## A table of longitudinal speed of sound, phonon-limited resistivity at 300 K, maximum zone-centre phonon frequency without LO shift and formation energy for crystals that contain zirconium

The table below lists the longitudinal speed of sound, phonon-limited resistivity at 300 K, maximum zone-centre phonon frequency without LO shift and formation energy of 10 crystals that contain zirconium, all calculated with PBEsol in the unnamed plane-wave code.

| crystal | longitudinal speed of sound (km/s) | resistivity from phonons at 300 K (μΩ cm) | max. phonon at Γ, no LO shift (cm⁻¹) | formation energy (eV/atom) |
|---|---|---|---|---|
| ZrHf2N (Cmmm) | 4.65 | 22 | 632.90 | -1.023 |
| ZrAg (P4/nmm) | 4.76 | 15 | 213.44 | -0.154 |
| ZrAlNi2 (P6_3/mmc) | 6.07 | 22 | 358.65 | -0.647 |
| ZrNi4Cu (F-43m) | 6.07 | 15 | 409.00 | -0.379 |
| Zr3WSi2 (Fmm2) | 6.12 | 35 | 392.74 | -0.663 |
| Zr3HfAl2C2 (P3m1) | 6.40 | 18 | 593.47 | -0.719 |
| ZrHf3CN3 (Amm2) | 6.49 | 13 | 636.37 | -1.704 |
| ZrHf2C2N (P-3m1) | 6.79 | 11 | 643.08 | -1.327 |
| Zr3HfN4 (Cmmm) | 7.35 | 13 | 518.15 | -1.923 |
| ZrNb2WN4 (P3m1) | 7.43 | 75 | 650.76 | -1.148 |

- The highest longitudinal speed of sound in the table belongs to ZrNb2WN4 (7.43 km/s). The lowest longitudinal speed of sound belongs to ZrHf2N (4.65 km/s).
- On the whole, formation energy and longitudinal speed of sound pull in opposite directions here: where the formation energy is higher, the longitudinal speed of sound is usually lower.
- Counterexample: ZrAlNi2, formation energy -0.647 eV/atom, longitudinal speed of sound 6.07 km/s, against ZrHf2N, formation energy -1.023 eV/atom, longitudinal speed of sound 4.65 km/s. The formation energy is higher for ZrAlNi2, the longitudinal speed of sound higher.
- Another pair that does not follow the trend is ZrNb2WN4 and ZrHf3CN3. The higher formation energy belongs to ZrNb2WN4, -1.148 eV/atom against -1.704 eV/atom, but ZrNb2WN4 has the higher longitudinal speed of sound, 7.43 km/s against 6.49 km/s.